The volume per atom and maximum zone-centre phonon frequency without LO shift of crystals that contain lead compared

Consider the 7 crystals that contain lead in the table below, whose volume per atom and maximum zone-centre phonon frequency without LO shift have been obtained from r2SCAN calculations run in the unnamed code.

| crystal | volume per atom (Å³) | max. phonon at Γ, no LO shift (cm⁻¹) |
|---|---|---|
| GePb3TeSe3 (Cm) | 30.36 | 187 |
| SnPb6S7 (R-3m) | 26.35 | 237 |
| La5Pb3Cl (P6_3/mcm) | 31.89 | 201 |
| CaPbO3 (R-3) | 14.46 | 553 |
| ZnPb (Pmma) | 24.54 | 169 |
| Sn2Pb3Se5 (R-3m) | 28.59 | 154 |
| MgCdPb2As4 (I-4) | 29.60 | 287 |

In this set of crystals, knowing the maximum zone-centre phonon frequency without LO shift tells us little about the volume per atom. Of all the crystals in the table, La5Pb3Cl has the largest volume per atom, 31.89 Å³, and CaPbO3 the smallest, 14.46 Å³.